The table below lists the substitution energy and change in volume per atom of 13 point defects in crystals that contain cobalt, all calculated with PET-OMat-S in UPET 0.3.1.

```
crystal      crystal structure                      defect  substitution energy (eV)  change in volume (%)
MnFeCo6                   Pmm2  Ni-doped, cell of 32 atoms                     -0.01                 0.183
Co                         hcp  Fe-doped, cell of 36 atoms                      0.06                 0.167
ZrCo2Si2                I4/mmm  Ni-doped, cell of 25 atoms                      0.07                 0.082
VFeCoGe                  F-43m  Ta-doped, cell of 32 atoms                      0.18                 1.500
Zr4Co7Ge6                Im-3m  Ti-doped, cell of 34 atoms                      0.51                -1.019
Fe2Co3Ni3                P-4m2  Cu-doped, cell of 32 atoms                      0.63                 0.080
Co3NiSi8                  Pmmm  Ge-doped, cell of 24 atoms                      0.65                 1.302
Al6Co3NiRu2               Pmmm  Ge-doped, cell of 24 atoms                      0.81                 0.215
CoNi2Si6                 P-3m1  As-doped, cell of 36 atoms                      0.95                 1.238
CoNi2RuSi8                Cmmm  Cu-doped, cell of 24 atoms                      1.34                 0.899
FeCo2Si                Heusler  Sb-doped, cell of 32 atoms                      2.10                 2.575
Co4Si3Ge                    R3  Zn-doped, cell of 32 atoms                      2.23                 1.876
Al5Co2                P6_3/mmc  Hg-doped, cell of 28 atoms                      2.24                 2.773
```

- Crystals with a higher substitution energy tend, on the whole, to have a larger change in volume per atom as well.
- Compare Ti-doped Zr4Co7Ge6 with Ni-doped MnFeCo6. The substitution energy of Ti-doped Zr4Co7Ge6 is higher (0.51 eV against -0.01 eV), while its change in volume per atom is smaller (-1.019 % against 0.183 %).
- Of all the crystals listed, Hg-doped Al5Co2 has the largest change in volume per atom (2.773 %) and Ti-doped Zr4Co7Ge6 the smallest (-1.019 %).

The defects considered carry no charge, and the energies assume that atoms are exchanged with the pure elements.